**Crystals that contain selenium, elastic constant C44 and elastic constant C13**

This entry lists 10 crystals that contain selenium together with their elastic constant C44 and elastic constant C13, which I obtained from r2SCAN+rVV10 calculations in the unnamed plane-wave code.

| crystal | C44 (GPa) | C13 (GPa) |
|---|---|---|
| Bi5AsTe3Se3 (P3m1) | 25.0 | 24.0 |
| Zn2TeSe (P3m1) | 21.6 | 32.8 |
| Sn3TeSeS (P3m1) | 20.3 | 27.4 |
| W3MoSe8 (P-6m2) | 15.9 | 10.9 |
| Mo4Te3Se4S (P3m1) | 15.9 | 11.4 |
| As2Te2Se (R-3m) | 15.8 | 18.2 |
| WMoSe2S2 (P-6m2) | 15.7 | 10.5 |
| Zr2SeS3 (P3m1) | 10.1 | 8.7 |
| In4TeSe2S (P3m1) | 9.7 | 12.7 |
| Ga3InTeSe3 (P3m1) | 9.1 | 9.9 |

Where the elastic constant C44 is higher, the elastic constant C13 tends to be higher too, with some exceptions. Compare W3MoSe8 with In4TeSe2S: the first has the higher elastic constant C44 (15.9 GPa against 9.7 GPa) and still the lower elastic constant C13 (10.9 GPa against 12.7 GPa). The highest elastic constant C13 here belongs to Zn2TeSe, at 32.8 GPa. At the other end is Zr2SeS3, with 8.7 GPa.